**Computed density, formation energy and mean nearest-neighbour distance for a set of crystals of space group Imma**

For 14 crystals of space group Imma, the density, formation energy and mean nearest-neighbour distance were calculated with LDA using VASP 6.6.1, and the results are gathered in the following table. As is usual for LDA, the volumes come out slightly too small, and the densities correspondingly slightly too high.

```
crystal  density (g/cm³)  formation energy (eV/atom)  mean nearest-neighbour distance (Å)
MgGe2O4             4.94                       -2.14                               1.9153
MgSi2O4             3.33                       -2.63                               1.7776
MgCuAg              6.91                       -0.11                               2.6305
MgPtPb             11.95                       -0.42                               2.7429
RbVFeO6             4.30                       -1.87                               1.9290
TaNbC2             11.40                       -0.65                               2.2093
ZrSnS4              4.18                       -1.01                               2.5354
MgSn2O4             5.76                       -2.09                               2.0840
AgPtPb             14.71                        0.02                               2.8041
WMoO6               5.73                       -2.38                               1.8144
AlPtPb             12.57                       -0.36                               2.7041
BaSrO2              5.75                       -2.92                               2.6143
PdPt               17.28                       -0.03                               2.7357
InPtPb             13.29                       -0.24                               2.7842
```

Looking across the table, the mean nearest-neighbour distance is mostly larger where the density is higher, even if this does not hold for every pair of crystals. WMoO6 runs against this tendency: its density of 5.73 g/cm³ is higher than that of ZrSnS4 (4.18 g/cm³), yet its mean nearest-neighbour distance, 1.8144 Å, is smaller than the 2.5354 Å found for ZrSnS4.